**Crystals that contain aluminium: density, formation energy and mean nearest-neighbour distance**

I calculated the density, formation energy and mean nearest-neighbour distance of 17 crystals that contain aluminium with MACE-MPA-0. The program used was MACE 0.3.16. The results are collected in the table. The mean atomic mass is not a calculated result. It follows directly from the chemical formula.

```
crystal	density (g/cm³)	formation energy (eV/atom)	mean nearest-neighbour distance (Å)	mean atomic mass (u)
ScAlGa2N4 (Cmm2)	5.6	-0.7643	2.0592	33.4
YAl2GaN4 (I4/mmm)	5.1	-0.8001	2.0476	33.6
ScAlGa4N6 (Cm)	5.0	-0.8481	1.9502	36.2
AlGa5N6 (R3)	5.5	-0.6907	1.9386	38.3
Al4CoCu (I422)	4.5	-0.3163	2.4989	38.4
AlCo2Si2 (P-3m1)	5.4	-0.5399	2.2816	40.2
AlInCu2O4 (P-3m1)	5.6	-1.6442	1.9173	41.6
MnAl4Ni3 (P4/mmm)	5.7	-0.5648	2.5027	42.4
AlCo (CsCl type)	6.2	-0.6073	2.4684	43.0
Al4In (I4/mmm)	4.0	0.0926	2.8701	44.5
Al2In2S5O (C2)	4.1	-0.9223	2.2788	46.0
AlGa5As2P4 (Cm)	4.1	-0.4344	2.3911	54.1
Ti7Al4Ag3 (P4mm)	5.5	-0.2147	2.8230	54.8
SrAlCdSi2 (P3m1)	3.8	-0.1604	2.7141	56.6
Al4CoNi2Pt (P4/mmm)	7.9	-0.7154	2.5148	59.9
Al2GaIn3As4P2 (C2)	4.5	-0.3391	2.4954	69.1
CaAlCuSb2 (P3m1)	4.7	-0.3914	2.7451	74.8
```

In most cases, a larger mean nearest-neighbour distance goes with a higher formation energy. One exception can be seen when Al4CoNi2Pt is compared with AlGa5As2P4. Al4CoNi2Pt has the larger mean nearest-neighbour distance, 2.5148 Å against 2.3911 Å. But its formation energy is lower, -0.7154 eV/atom against -0.4344 eV/atom. The table spans values of the mean nearest-neighbour distance from 1.9173 Å to 2.8701 Å. The top value is found for Al4In. The bottom value is found for AlInCu2O4. We should keep one limit in mind. These calculations cannot tell whether each crystal can actually be made. Some are only known on paper.